For 8 point defects in crystals that contain nitrogen, the maximum gap near the Fermi level and maximum atomic spin moment were calculated with rSCAN, using VASP 6.6.1, and are collected in the table that follows. The structures on which these results rest had been relaxed with PBE beforehand.

\begin{tabular}{lrrrr}
\hline
crystal & crystal structure & defect & max. gap near the Fermi level (eV) & max. spin moment of an atom (μB) \\
\hline
Si3Ge3N8 & P-6 & Si vacancy, cell of 27 atoms & 2.0 & 0.732 \\
YN & zinc blende & Y vacancy, cell of 31 atoms & 1.8 & 0.419 \\
Si5GeN8 & R-3m & 6.25\% C & 1.4 & 0.338 \\
NaCNO & R3m & N vacancy, cell of 31 atoms & 4.4 & 0.327 \\
MgSiN2 & Pna2\_1 & 25\% B & 4.2 & 0.210 \\
Si2GeN4 & I-42d & 25\% In & 2.1 & 0.196 \\
Ge3N4 & I-43d & F interstitial, cell of 29 atoms & 1.7 & 0.102 \\
Si3N4 & I-43d & In-doped, cell of 28 atoms & 4.1 & 0.090 \\
\hline
\end{tabular}

For these crystals, knowing the maximum atomic spin moment tells us little about the maximum gap near the Fermi level. The maximum atomic spin moment is largest for the Si vacancy in Si3Ge3N8, which reaches 0.732 μB, and smallest for In-doped Si3N4, which has 0.090 μB.